### Volume per atom and density of crystals of space group P2 that contain oxygen

For 15 crystals of space group P2 that contain oxygen, the following table gives the volume per atom and density as calculated with SevenNet-0 in SevenNet 0.13.0. Keep in mind that the mean atomic mass column is taken from the formula, not from the calculations.

```
crystal     volume per atom (Å³)  mean atomic mass (u)  density (g/cm³)
Hf2TiGeO8                   12.8                  50.5            6.566
ScCuW2O8                    11.9                  50.3            7.008
SiSn2PbO8                   11.6                  50.1            7.155
AlCuW2O8                    10.9                  48.9            7.439
Y2TaNbO8                    12.7                  48.3            6.321
ZrSiPbO6                    21.7                  46.9            3.599
ZrHfGe2O8                   12.6                  45.2            5.953
ZrHfTiGeO8                  12.9                  43.2            5.549
Nb2GaInO8                   11.9                  41.5            5.815
ZrHfTiSiO8                  12.3                  39.5            5.322
ZrHfSi2O8                   11.5                  37.8            5.444
HfTi3O8                     11.0                  37.5            5.660
Na6BiSbO8                   13.2                  37.3            4.682
SiGeSnO6                    17.6                  35.0            3.307
SiGeO4                      13.9                  27.5            3.281
```

Looking down the volume per atom column, the largest value belongs to ZrSiPbO6 (21.7 Å³) and the smallest to AlCuW2O8 (10.9 Å³). If you sort the crystals by volume per atom, the density generally falls as you go, if not at every single step. Hf2TiGeO8 goes against this: its volume per atom is larger than that of ZrHfSi2O8 (12.8 Å³ against 11.5 Å³), yet its density is higher (6.566 g/cm³ against 5.444 g/cm³). The larger volume per atom of Hf2TiGeO8 would suggest a lower density, yet it is denser than ZrHfSi2O8. The explanation lies in the atomic masses: on average 50.5 u for Hf2TiGeO8 and 37.8 u for ZrHfSi2O8. As density is mean atomic mass over volume per atom, the heavier atoms decide the outcome. Compare AlCuW2O8 with HfTi3O8: the volume per atom is almost equal, 10.9 Å³ against 11.0 Å³, while the density is 7.439 g/cm³ against 5.660 g/cm³.